**Crystals that contain tantalum: mean nearest-neighbour distance and formation energy**

Using SIESTA 5.4.2 and the LDA method, we computed the mean nearest-neighbour distance and formation energy for 10 crystals that contain tantalum, and the table gathers them in one place. Only the mean atomic mass does not come from the calculations, since it is determined by the formula.

| crystal | mean nearest-neighbour distance (Å) | formation energy (eV/atom) | mean atomic mass (u) |
|---|---|---|---|
| TaNO (C2/m) | 1.9312 | -2.418 | 70.32 |
| YTaO4 (P2/c) | 1.9620 | -3.748 | 55.64 |
| Ba3Ta2PbO9 (P-3m1) | 2.1556 | -3.195 | 75.01 |
| TaNbBr2N2 (P3m1) | 2.2337 | -0.982 | 76.95 |
| TaCu3S4 (P-43m) | 2.3067 | -0.647 | 62.48 |
| TaNbPdS6 (Cm) | 2.3859 | -1.070 | 63.63 |
| Ta3Ru3P2 (Pm) | 2.4251 | -0.358 | 113.50 |
| TaInSe2S2 (Pm) | 2.5002 | -0.758 | 86.31 |
| TaAl2Cu (P4/mmm) | 2.6931 | -0.281 | 74.61 |
| TaWTe4 (P-6m2) | 2.7461 | -0.141 | 145.86 |

Of all the crystals in the table, TaWTe4 has the largest mean nearest-neighbour distance, at 2.7461 Å, and TaNO has the smallest, at 1.9312 Å. There is a general tendency in the table for a larger mean nearest-neighbour distance to go along with a higher formation energy. One exception is YTaO4. Its mean nearest-neighbour distance of 1.9620 Å is larger than the 1.9312 Å of TaNO, but its formation energy, at -3.748 eV/atom, is lower than that of TaNO, at -2.418 eV/atom.